### Calculated lattice parameter b and maximum atomic spin moment for crystals of space group Fmmm that contain boron

Calculations with PBE+U in VASP 6.6.1 give the lattice parameter b and maximum atomic spin moment of 11 crystals of space group Fmmm that contain boron. The table collects the results.

| crystal | b (Å) | max. spin moment of an atom (μB) |
|---|---|---|
| Eu2Mn5B4 | 9.90 | 6.67 |
| Eu2Rh5B4 | 10.07 | 6.69 |
| Eu3Fe2Rh6B6 | 9.89 | 6.70 |
| SrEu2Rh8B6 | 10.01 | 6.71 |
| Eu3Rh8B6 | 9.99 | 6.71 |
| Sr3Eu2Rh14B10 | 9.94 | 6.71 |
| Eu3Ag8B6 | 9.87 | 6.78 |
| SrGd2Rh8B6 | 9.82 | 6.93 |
| Gd3Ru8B2C4 | 9.74 | 6.93 |
| Gd2Rh4IrB4 | 9.84 | 6.95 |
| Gd2Rh5B4 | 9.82 | 6.96 |

At the top of the range lies Eu2Rh5B4, with a lattice parameter b of 10.07 Å. At the bottom lies Gd3Ru8B2C4, with 9.74 Å. Crystals with a larger lattice parameter b tend to have a smaller maximum atomic spin moment. The rule is not strict.

Compare SrEu2Rh8B6 and Eu2Mn5B4. The lattice parameter b of SrEu2Rh8B6 is larger, at 10.01 Å against 9.90 Å. Yet its maximum atomic spin moment is larger: 6.71 μB against 6.67 μB. Eu3Rh8B6 is a further exception. Its lattice parameter b is larger than that of Eu3Fe2Rh6B6, 9.99 Å against 9.89 Å. Yet its maximum atomic spin moment is larger, 6.71 μB against 6.70 μB. Consider the 4 crystals that contain gadolinium. Their mean lattice parameter b is 9.80 Å. The remaining crystals average 9.95 Å.